Calculations with PET-OMat-S in UPET gave density and volume per atom for 15 crystals of space group Imm2 that contain germanium, as tabulated below. Mean atomic mass comes directly from the chemical formula, not from the calculations.

| crystal | mean atomic mass (u) | density (g/cm³) | volume per atom (Å³) |
|---|---|---|---|
| Si9Ge5 | 43.99 | 3.397 | 21.5 |
| Si7GeC6 | 24.38 | 3.494 | 11.6 |
| Si3Ge2 | 45.90 | 3.525 | 21.6 |
| Si3Ge2Sn | 58.04 | 4.048 | 23.8 |
| Si7Ge3Sn4 | 63.52 | 4.194 | 25.2 |
| Cu2GeS3 | 49.32 | 4.354 | 18.8 |
| SiGe3Sn2 | 80.57 | 4.913 | 27.2 |
| Ge5Sn | 80.31 | 5.146 | 25.9 |
| GeSn | 95.67 | 5.291 | 30.0 |
| Cu2GeSe3 | 72.77 | 5.416 | 22.3 |
| GeAs2Te3S | 91.05 | 5.473 | 27.6 |
| Cu2GeTe3 | 97.09 | 5.854 | 27.5 |
| Au2GeS3 | 93.79 | 6.882 | 22.6 |
| GePb3C2 | 119.71 | 8.541 | 23.3 |
| HfTaGeO6 | 58.67 | 9.286 | 10.5 |

Values of volume per atom range from 10.5 Å³ for HfTaGeO6 to 30.0 Å³ for GeSn. Crystals with a higher mean atomic mass mostly have a larger volume per atom as well. Compare GePb3C2 and SiGe3Sn2: GePb3C2 has the higher mean atomic mass (119.71 u, 80.57 u), yet its volume per atom of 23.3 Å³ is smaller than that of SiGe3Sn2, 27.2 Å³.